The layer spacing, minimum direct gap and mean nearest-neighbour distance of sheets that contain tellurium

This table contains 15 sheets that contain tellurium together with their layer spacing, minimum direct gap and mean nearest-neighbour distance. None of the values were taken from elsewhere, since I calculated all of them with PBE+D3(BJ) in GPAW.

```
crystal	form	layer spacing (Å)	minimum direct gap (eV)	mean nearest-neighbour distance (Å)
Ga2TeSe	parallel, Te over Se	8.86	0.92	2.518
GaTe	turned 180°, Te over Ga	8.37	1.35	2.564
MoTeSe	parallel, Te over Mo	6.63	0.76	2.596
WTeSe	turned 180°, Se over a hollow	6.77	0.97	2.603
ZnSnTe2	parallel, Te over Zn	8.21	0.72	2.706
As2Te3	2 layers	7.04	0.58	2.738
ScInTe2S	parallel, S over In	9.48	1.04	2.750
SbAsTeSe2	turned 180°, Se over Te	9.57	0.55	2.771
ScBiTeSe2	parallel, Te over Sc	9.77	0.46	2.825
InSbTe2S	2 layers	9.41	0.79	2.843
BiSb3Te2Se4	2 layers	9.63	0.51	2.848
BiSbTeSe2	turned 180°, Se over Te	9.81	0.66	2.898
Y2Te2Se	turned 180°, Te over Y	10.10	1.32	2.959
BiSb5Te6Se3	2 layers	9.87	0.45	2.979
BiSbTe2Se	parallel, Te over Se	9.90	0.49	3.008
```

When I compared the layer spacing with the mean nearest-neighbour distance, a larger layer spacing was most of the time linked to a larger mean nearest-neighbour distance. For Ga2TeSe and WTeSe, the relation is reversed. The layer spacing of Ga2TeSe is larger (8.86 Å against 6.77 Å), but its mean nearest-neighbour distance is smaller (2.518 Å against 2.603 Å). A further exception in my data is GaTe compared with As2Te3. Although the layer spacing of GaTe is larger (8.37 Å, against 7.04 Å for As2Te3), its mean nearest-neighbour distance is smaller, at 2.564 Å compared with 2.738 Å. The mean nearest-neighbour distance ranges from 2.518 Å for Ga2TeSe to 3.008 Å for BiSbTe2Se.